## Computed values of formation energy and mean nearest-neighbour distance for crystals that contain antimony

The table lists the formation energy and mean nearest-neighbour distance of 11 crystals that contain antimony, calculated with PBE+D3(BJ) in VASP.

| crystal | structure | formation energy (eV/atom) | mean nearest-neighbour distance (Å) |
|---|---|---|---|
| CuSbBr2F2 | Pmn2_1 | -1.17 | 2.227 |
| SbSeBr | Pnma | -0.55 | 2.763 |
| LaSbI2N2 | Pmm2 | -0.52 | 2.518 |
| Sb2Te2O | C2/m | -0.48 | 2.529 |
| Sb4Se5S | Cm | -0.28 | 2.787 |
| LiAg2Sb | Heusler | -0.23 | 2.870 |
| InBi2SbTe6 | R3m | -0.20 | 3.041 |
| InSb3Te6 | Cm | -0.16 | 3.002 |
| GaSb3Te5S | R3m | -0.15 | 2.902 |
| InBSb2 | R3 | 0.39 | 2.269 |
| AlBSb2 | Amm2 | 0.67 | 2.392 |

Knowing the mean nearest-neighbour distance of a crystal here says little about its formation energy.